The following data cover 6 crystals of space group Pmm2. For each, the table gives the minimum direct gap, effective hole mass and formation energy, calculated with PBEsol in VASP.

\begin{tabular}{lrrr}
\hline
crystal & minimum direct gap (eV) & hole mass (mₑ) & formation energy (eV/atom) \\
\hline
AlIn3SbP3 & 0.44 & 0.1 & -0.198 \\
Al5InAs4P2 & 1.28 & 0.2 & -0.419 \\
Mg2Cd2Te3S & 1.09 & 0.5 & -0.681 \\
Cs2Pb2Br3F3 & 2.84 & 0.9 & -1.892 \\
CaTi2SnO6 & 1.91 & 1.2 & -2.831 \\
SrCaTi2O6 & 2.24 & 1.3 & -3.254 \\
\hline
\end{tabular}

The two rankings are exact opposites: arranging the crystals by the effective hole mass gives the formation energy sequence in reverse. The highest formation energy in the table belongs to AlIn3SbP3 (−0.198 eV/atom). The lowest formation energy belongs to SrCaTi2O6 (−3.254 eV/atom).